To get a feel for how such data can be read, we start from a table of 7 crystals that contain palladium. Their mean nearest-neighbour distance, density and net spin moment per atom were calculated with r2SCAN in the unnamed plane-wave code. We should keep in mind that the mean atomic mass is fixed by the formula and is therefore not a calculated result.

```
crystal               mean nearest-neighbour distance (Å)  density (g/cm³)  mean atomic mass (u)  net moment per atom (μB)
MnFe2Ni12Pd (R-3m)                                   2.49            9.081                    61                       1.2
MnFe2Co2NiPdPt (R3m)                                 2.49           10.357                    81                       1.9
NiPd (Fd-3m)                                         2.64           10.515                    83                       0.6
CoPd8 (I4/mmm)                                       2.70           11.473                   101                       0.6
CrPd3Pt (Cm)                                         2.73           12.652                   113                       0.7
FePd4Pt3 (I4/mmm)                                    2.75           14.945                   133                       0.7
CrPd3 (Cu3Au type)                                   2.75           10.464                    93                       0.8
```

There is a clear trend between the mean nearest-neighbour distance and the mean atomic mass. On the whole, the crystals with a larger mean nearest-neighbour distance also show a higher mean atomic mass. The comparison of CrPd3 with CrPd3Pt goes against the trend. Although CrPd3 has the larger mean nearest-neighbour distance of the two, 2.75 Å rather than 2.73 Å, its mean atomic mass is lower: 93 u against 113 u.